**Point defects in crystals that contain phosphorus: maximum gap near the Fermi level and distance to the site's neighbours**

This table lists the maximum gap near the Fermi level and distance to the site's neighbours of 12 point defects in crystals that contain phosphorus. We calculate all values with PBE+D3(BJ) in GPAW.

<table>
<tr><th>crystal</th><th>crystal structure</th><th>defect</th><th>max. gap near the Fermi level (eV)</th><th>mean distance to neighbours (Å)</th></tr>
<tr><td>GaAlP2</td><td>R3m</td><td>As-doped, +4.5% biaxial strain in the (0001) plane, cell of 28 atoms</td><td>1.0</td><td>2.49</td></tr>
<tr><td>Cd2PCl</td><td>P3m1</td><td>16.7% Bi</td><td>0.5</td><td>2.64</td></tr>
<tr><td>AlInAsP</td><td>Pmm2</td><td>25% S</td><td>0.4</td><td>2.54</td></tr>
<tr><td>Al2AsP</td><td>P-4m2</td><td>Te-doped, cell of 32 atoms</td><td>1.0</td><td>2.69</td></tr>
<tr><td>GaP</td><td>zinc blende</td><td>As-doped, cell of 32 atoms</td><td>1.6</td><td>2.44</td></tr>
<tr><td>GeP</td><td>C2/m</td><td>Si-doped, cell of 36 atoms</td><td>0.3</td><td>2.34</td></tr>
<tr><td>As4P3Cl3</td><td>Pc</td><td>S-doped, cell of 40 atoms</td><td>0.4</td><td>2.52</td></tr>
<tr><td>AlPS4</td><td>P-42c</td><td>Sn-doped, cell of 24 atoms</td><td>1.1</td><td>2.59</td></tr>
<tr><td>AlGa3P4</td><td>P-4m2</td><td>As-doped, cell of 32 atoms</td><td>1.6</td><td>2.44</td></tr>
<tr><td>SiPBr</td><td>Ima2</td><td>S-doped, cell of 30 atoms</td><td>0.7</td><td>2.17</td></tr>
<tr><td>AlP</td><td>wurtzite</td><td>Se-doped, cell of 36 atoms</td><td>1.9</td><td>2.51</td></tr>
<tr><td>TiPI</td><td>P3m1</td><td>S-doped, cell of 27 atoms</td><td>0.6</td><td>2.42</td></tr>
</table>

The distance to the site's neighbours and the maximum gap near the Fermi level show no clear relation in this table. At 2.69 Å, the distance to the site's neighbours of Te-doped Al2AsP is the largest in the table. S-doped SiPBr sits at the other end with 2.17 Å. The 3 crystals that contain arsenic have a mean distance to the site's neighbours of 2.58 Å. The others average 2.45 Å.